### Table of distance to the site's neighbours and change in volume per atom for germanium-doped crystals

Values of distance to the site's neighbours and change in volume per atom are given for 7 germanium-doped crystals. They were obtained from PBE+D3(BJ) calculations run in VASP.

```
crystal      crystal structure                                                                defect  mean distance to neighbours (Å)  change in volume (%)
Sb2Te2S                     P1                                            Ge-doped, cell of 30 atoms                             2.46                 −1.76
HfSeS                    P-3m1                                            Ge-doped, cell of 24 atoms                             2.48                 −1.05
GaInSeS                   P3m1                                            Ge-doped, cell of 32 atoms                             2.50                  0.82
GaInSe2                  P-3m1  Ge-doped, −1.2% biaxial strain in the (0001) plane, cell of 32 atoms                             2.60                 −0.15
GaIn3TeSe3                P3m1                                            Ge-doped, cell of 32 atoms                             2.72                 −0.68
Bi2Sb2Te3S3                R3m                                            Ge-doped, cell of 30 atoms                             2.83                 −1.72
In2BiSb                   P4mm                                            Ge-doped, cell of 32 atoms                             2.94                 −1.75
```

No clear relation between change in volume per atom and distance to the site's neighbours appears in this table. For the 4 members that contain sulfur, the mean distance to the site's neighbours is 2.57 Å. For all other members it is 2.75 Å. The distance to the site's neighbours ranges from 2.46 Å for Ge-doped Sb2Te2S to 2.94 Å for Ge-doped In2BiSb.